This memo covers 16 crystals of space group F-43m that contain sulfur. Their bulk modulus and lattice parameter a come from PET-OMat-S calculations run in UPET and are given in the table that follows.

| crystal | bulk modulus (GPa) | a (Å) |
|---|---|---|
| LiLu4InS8 | 56 | 11.036 |
| LiLu4ScS8 | 58 | 11.006 |
| LiLu4GaS8 | 56 | 10.886 |
| Cu6BiPS8 | 66 | 10.702 |
| CaZnCr4S8 | 76 | 10.308 |
| MoTeS | 64 | 10.285 |
| Nb4FeS8 | 80 | 10.061 |
| Ta4FeS8 | 82 | 10.026 |
| CaMgCo4S8 | 88 | 9.962 |
| GaW4S8 | 88 | 9.814 |
| GaCo4AuS8 | 108 | 9.702 |
| GaFe4S8 | 58 | 9.499 |
| ZnCo4NiS8 | 108 | 9.489 |
| Mn4GeS8 | 107 | 9.481 |
| Cr4GeS8 | 85 | 9.462 |
| Cr4AlS8 | 76 | 9.442 |

The 3 crystals that contain cobalt have a mean bulk modulus of 101 GPa. The others average 73 GPa. The table shows an inverse tendency between bulk modulus and lattice parameter a. A higher bulk modulus mostly comes with a smaller lattice parameter a. A counterexample: Nb4FeS8 (bulk modulus 80 GPa, lattice parameter a 10.061 Å) and GaFe4S8 (bulk modulus 58 GPa, lattice parameter a 9.499 Å). The bulk modulus of Nb4FeS8 is higher, yet its lattice parameter a is larger.